Listed below are 13 point defects in crystals that contain selenium with their maximum gap near the Fermi level and distance to the site's neighbours. The values were calculated in VASP at the rev-vdW-DF2 level.

| crystal | crystal structure | defect | max. gap near the Fermi level (eV) | mean distance to neighbours (Å) |
|---|---|---|---|---|
| SbSeI | P2_1/c | Te-doped, cell of 36 atoms | 1.02 | 2.9869 |
| W3MoSe8 | P-6m2 | Sb-doped, cell of 36 atoms | 0.73 | 2.7494 |
| Ge2SeS | Pmn2_1 | 25% As | 0.70 | 2.5676 |
| Sb4Se3S3 | Pm | 8.33% As | 0.69 | 2.7524 |
| WMoSe3S | P3m1 | Br-doped, cell of 24 atoms | 0.67 | 2.6447 |
| W4Se5S3 | Pm | 25% Ta | 0.61 | 2.5184 |
| WMoTe2Se2 | P3m1 | As-doped, cell of 24 atoms | 0.41 | 2.5363 |
| W4Te2SeS5 | Cm | 12.5% Ta | 0.41 | 2.4861 |
| Mo2Te3Se | Pmm2 | Sb-doped, cell of 24 atoms | 0.35 | 2.7769 |
| Sn2Se3S | P2_1/m | 12.5% In | 0.28 | 2.7399 |
| MoTeSe | P-6m2 | 12.5% P, −2.4% biaxial strain in the (0001) plane | 0.27 | 2.4250 |
| WMo2Se2S4 | P3m1 | Br-doped, cell of 36 atoms | 0.24 | 2.6323 |
| ZrSe2 | CdI2 type | Lu-doped, cell of 27 atoms | 0.20 | 2.7679 |

In this set of crystals, the maximum gap near the Fermi level gave no clear indication of the distance to the site's neighbours. A mean distance to the site's neighbours of 2.5561 Å was found for the 4 crystals that contain tellurium, compared with 2.7066 Å for the remaining ones.